**Density of states near the Fermi level and volume per atom for a set of crystals that contain silicon**

For 13 crystals that contain silicon we computed the density of states near the Fermi level and volume per atom at the PBE level in VASP 6.6.1. The results are given in the following table. Volumes from PBE tend to come out a little larger than measured ones, which makes the densities a little too low.

```
crystal            DOS within 0.2 eV of the Fermi level (states/eV per atom)  volume per atom (Å³)
WMoSi4 (P4/mmm)                                                        0.090                  13.6
Ta2Si3Ge (P4mm)                                                        0.279                  15.2
SiSn2Pb7 (R3m)                                                         0.281                  39.9
CoPdSi2 (P2_1/m)                                                       0.323                  13.4
Nb2Si3C5 (R3m)                                                         0.360                  12.0
PdRuSiGe (P4mm)                                                        0.375                  14.4
Pt2Si (P6_3/mmc)                                                       0.399                  15.2
PdMoSi2 (P4/mmm)                                                       0.562                  14.2
CoPtSi (P6_3/mmc)                                                      0.565                  12.6
Nb2SiC (Pmmn)                                                          0.594                  14.3
GdCo2Si2 (I4/mmm)                                                      0.616                  14.9
Ru4Si3Ge (Pm)                                                          0.713                  14.0
VPdSi (P-62m)                                                          0.724                  14.3
```

In this table there is no clear relation between the volume per atom and the density of states near the Fermi level. For PdRuSiGe the volume per atom is 14.4 Å³ and for VPdSi it is 14.3 Å³, which is nearly the same. The densities of states near the Fermi level differ clearly, though, at 0.375 states/eV per atom and 0.724 states/eV per atom. The density of states near the Fermi level is highest for VPdSi (0.724 states/eV per atom) and lowest for WMoSi4 (0.090 states/eV per atom).